# Point defects in crystals that contain oxygen: maximum atomic spin moment and maximum gap near the Fermi level

The table below lists the maximum atomic spin moment and maximum gap near the Fermi level of 12 point defects in crystals that contain oxygen, all of which I calculated with PBEsol in VASP 6.6.1. Before these calculations I relaxed the crystal structures with a different method, PBE.

| crystal | crystal structure | defect | max. spin moment of an atom (μB) | max. gap near the Fermi level (eV) |
|---|---|---|---|---|
| MgSiO3 | Imm2 | B-doped, cell of 30 atoms | 0.14 | 4.13 |
| YScB2O6 | R-3 | Y vacancy, cell of 39 atoms | 0.26 | 4.12 |
| TiO2 | P3_121 | H interstitial, cell of 28 atoms | 0.21 | 3.32 |
| Hf2SiSnO8 | I-4m2 | Ga-doped, cell of 48 atoms | 0.10 | 3.09 |
| BaZrO3 | I4/mcm | La-doped, cell of 30 atoms | 0.17 | 3.09 |
| LiNbO3 | R3c | Li-on-Nb antisite, cell of 40 atoms | 0.77 | 2.67 |
| Si3GeO8 | C2/m | Ag-doped, cell of 36 atoms | 0.36 | 2.51 |
| YTaO4 | P2/c | 12.5% N | 0.43 | 2.45 |
| AlInO3 | R3c | In vacancy, cell of 39 atoms | 0.39 | 2.11 |
| SnSiO4 | C222_1 | F-doped, cell of 24 atoms | 0.41 | 1.82 |
| Li6MoGeO8 | P2 | 6.25% F | 0.75 | 1.62 |
| GeSnO4 | Cmmm | F interstitial, cell of 25 atoms | 0.58 | 0.95 |

Of the crystals listed, B-doped MgSiO3 has the largest maximum gap near the Fermi level, 4.13 eV, and the F interstitial in GeSnO4 the smallest, 0.95 eV. Where one crystal has a larger maximum gap near the Fermi level than another, its maximum atomic spin moment is usually smaller. The maximum atomic spin moment of the Li-on-Nb antisite in LiNbO3 is larger than that of F-doped SnSiO4 (0.77 μB against 0.41 μB), even though the Li-on-Nb antisite in LiNbO3 has the larger maximum gap near the Fermi level (2.67 eV against 1.82 eV). The 3 crystals that contain germanium have a mean maximum gap near the Fermi level of 1.69 eV. The others average 2.98 eV.